Calculated band gaps of crystals that contain selenium

For 14 crystals that contain selenium, the table gives the band gaps as PBEsol calculations in Quantum ESPRESSO yield them. We take the geometries from an earlier relaxation with r2SCAN+D3(BJ). The mean atomic mass does not come from the calculations but follows directly from the formula.

\begin{tabular}{lrrr}
\hline
crystal & structure & mean atomic mass (u) & band gap (eV) \\
\hline
Hf2PtTe2Se4 & P3m1 & 124.79 & 0.000 \\
CdSe & wurtzite & 95.69 & 0.514 \\
In4Se3S & P3m1 & 91.03 & 0.414 \\
CdSe & zinc blende & 95.69 & 0.459 \\
Al3InSe4 & P1 & 63.96 & 1.230 \\
CdSe & rock salt & 95.69 & 0.000 \\
Ga4Se3S & P3m1 & 68.48 & 0.988 \\
AlIn3Se4 & P1 & 85.92 & 1.129 \\
CdSe & NiAs type & 95.69 & 0.000 \\
InSe & C2/m & 96.90 & 0.903 \\
Hf2Se3S & P3m1 & 104.33 & 0.390 \\
AlInSe2 & Cm & 74.94 & 1.438 \\
ZrHf2Te2Se4 & P3m1 & 113.25 & 0.000 \\
NbW2MoSe8 & Pmm2 & 99.03 & 0.000 \\
\hline
\end{tabular}

A mean band gap of 1.266 eV characterizes the 3 crystals that contain aluminium, while the remaining crystals average 0.333 eV. Crystals with a larger band gap tend to have a lower mean atomic mass. Compare InSe with In4Se3S: the band gap of InSe, 0.903 eV, exceeds that of In4Se3S, 0.414 eV, yet the mean atomic mass of InSe, 96.90 u, is higher than the 91.03 u of In4Se3S.

Band gaps calculated with PBEsol are usually smaller than measured ones.